**Calculated density of states near the Fermi level and mean nearest-neighbour distance of crystals of space group P3m1**

Each row gives the density of states near the Fermi level and mean nearest-neighbour distance of one of 14 crystals of space group P3m1, as calculated with PBE in GPAW.

| crystal | DOS within 0.2 eV of the Fermi level (states/eV per atom) | mean nearest-neighbour distance (Å) |
|---|---|---|
| Nb2Si3C5 | 0.4 | 1.96 |
| Si2C | 0.2 | 1.97 |
| Si2GeSnC2 | 0.1 | 2.01 |
| Si5C | 0.1 | 2.14 |
| Hf5TaC4 | 0.5 | 2.24 |
| Al2InBAs4 | 0.1 | 2.37 |
| Hf3Al2WC2 | 0.3 | 2.39 |
| Si6GePb | 0.1 | 2.42 |
| Ga3CoCu | 0.3 | 2.45 |
| TaWMoP3 | 0.5 | 2.48 |
| SiGeSn | 0.0 | 2.56 |
| SiGe3Sn4 | 0.0 | 2.62 |
| TaGe3Sn4 | 0.6 | 2.65 |
| Rb5Ag3 | 0.5 | 3.53 |

Mean nearest-neighbour distance ranges from 1.96 Å for Nb2Si3C5 to 3.53 Å for Rb5Ag3. Knowing the density of states near the Fermi level of a crystal in this table says little about its mean nearest-neighbour distance.